The distance to the site's neighbours, density of states near the Fermi level and change in volume per atom of point defects in crystals that contain carbon as calculated

Listed here are the distance to the site's neighbours, density of states near the Fermi level and change in volume per atom of 13 point defects in crystals that contain carbon, each value calculated with PBEsol in VASP.

```
crystal    crystal structure                      defect  mean distance to neighbours (Å)  DOS within 0.4 eV of the Fermi level (states/eV per atom)  change in volume (%)
Hf2CN                   R-3m                    7.14% Ti                           2.2419                                                       0.23                  -1.1
Ti6CN5                  P2/m                     8.33% V                           2.0963                                                       0.40                  -0.8
Nb2C               CdI2 type                     11.1% N                           2.1700                                                       0.47                  -0.3
Nb2AsC              P6_3/mmc   N-doped, cell of 32 atoms                           2.2034                                                       0.37                  -0.2
TaNbC2                  P3m1  Zr-doped, cell of 48 atoms                           2.2691                                                       0.32                   0.6
Ti2TaSiC2               P3m1                      25% Ga                           2.7853                                                       0.34                   1.0
Zr2AlC              P6_3/mmc  Cl-doped, cell of 32 atoms                           2.4351                                                       0.41                   1.0
TiTa2NbC4               P2/m                     12.5% B                           2.2306                                                       0.32                   1.0
TiNbCN                 I-4m2                       25% B                           2.1961                                                       0.33                   2.0
Ti3GeC2             P6_3/mmc                      25% Sn                           3.0069                                                       0.31                   2.0
NbSi2C3                 P3m1                       25% Y                           2.2565                                                       0.26                   2.8
Hf2Ti2CN3               R-3m                     8.33% P                           2.3611                                                       0.32                   3.3
Al2Mo3C               P4_132  Si-doped, cell of 24 atoms                           2.3960                                                       0.63                   4.8
```

The density of states near the Fermi level ranges from 0.23 states/eV per atom for Hf2CN with 7.14% Ti to 0.63 states/eV per atom for Si-doped Al2Mo3C. In these data the density of states near the Fermi level shows no clear dependence on the distance to the site's neighbours. The density of states near the Fermi level of Hf2Ti2CN3 with 8.33% P is 0.32 states/eV per atom and that of Si-doped Al2Mo3C is 0.63 states/eV per atom, although the distance to the site's neighbours of the two hardly differs (2.3611 Å and 2.3960 Å).